**Degree of spin polarisation near the Fermi level and net spin moment per atom across a set of crystals of three elements**

The table lists 8 crystals of three elements together with their degree of spin polarisation near the Fermi level and net spin moment per atom, as calculated with LDA in FLEUR MaX-R8.1. Before these calculations, we relaxed all structures with rev-vdW-DF2. The mean atomic mass needs no calculation, since the formula fixes it.

| crystal | structure | degree of spin polarisation (%) | mean atomic mass (u) | net moment per atom (μB) |
|---|---|---|---|---|
| LiFeH4 | Cmmm | 84.0 | 11.1 | 0.3 |
| FeAgH4 | Cmmm | 71.0 | 28.0 | 0.3 |
| VPt2Se6 | P-3m1 | 68.6 | 101.7 | 0.1 |
| Mn2Ge2O5 | P-3m1 | 68.4 | 37.2 | 0.6 |
| Cr2Ge2O5 | P-3m1 | 65.8 | 36.6 | 0.5 |
| CrSbCl | P3m1 | 65.4 | 69.7 | 1.2 |
| CrAsCl | P3m1 | 63.1 | 54.1 | 1.0 |
| TaFeTe4 | P2/m | 30.4 | 124.5 | 0.1 |

As a rough rule here, the higher the degree of spin polarisation near the Fermi level, the lower the mean atomic mass. Compare VPt2Se6 with Cr2Ge2O5. The degree of spin polarisation near the Fermi level is higher for VPt2Se6 (68.6 % against 65.8 %), but the mean atomic mass of VPt2Se6 is higher (101.7 u against 36.6 u).